For 13 point defects in crystals that contain magnesium I computed the maximum atomic spin moment and maximum gap near the Fermi level with AM05 in VASP 6.6.1, and the results are collected in the table below. The crystal structures were relaxed beforehand with r2SCAN.

| crystal | crystal structure | defect | max. spin moment of an atom (μB) | max. gap near the Fermi level (eV) |
|---|---|---|---|---|
| MgCd2Hg3S6 | Cm | Hg vacancy (site 1 of 2), cell of 35 atoms | 0.000 | 0.743 |
| Mg3BN3 | P4/mmm | B interstitial, cell of 57 atoms | 0.063 | 0.613 |
| MgZnSiO4 | Imma | Zn vacancy, cell of 27 atoms | 0.198 | 3.090 |
| Mg2AlAgTe4 | I-42m | Sb-doped, cell of 40 atoms | 0.203 | 1.284 |
| Mg2SiO4 | P-3m1 | Sb-doped, cell of 42 atoms | 0.219 | 2.373 |
| MgBe3O4 | I-42m | Ga-doped, cell of 64 atoms | 0.251 | 4.716 |
| MgZnO2 | Pmc2_1 | Ag-doped, cell of 32 atoms | 0.306 | 1.416 |
| MgCN2 | R-3m | In-doped, cell of 64 atoms | 0.340 | 2.196 |
| MgIn2O4 | spinel | Mg vacancy, cell of 27 atoms | 0.365 | 1.952 |
| Mg2SiGeN4 | P2_1 | Bi-doped, cell of 32 atoms | 0.417 | 1.318 |
| Mg2Zn5O7 | R3m | Cu-doped, cell of 42 atoms | 0.546 | 0.375 |
| MgSb2O6 | P4_2/mnm | N-doped, cell of 36 atoms | 0.571 | 0.759 |
| MgSe | zinc blende | Mo-doped, cell of 54 atoms | 3.026 | 1.198 |

Mo-doped MgSe has the largest maximum atomic spin moment in the table at 3.026 μB, while the Hg vacancy in MgCd2Hg3S6 has the smallest at 0.000 μB. In this table the maximum gap near the Fermi level and the maximum atomic spin moment show no clear relation to each other.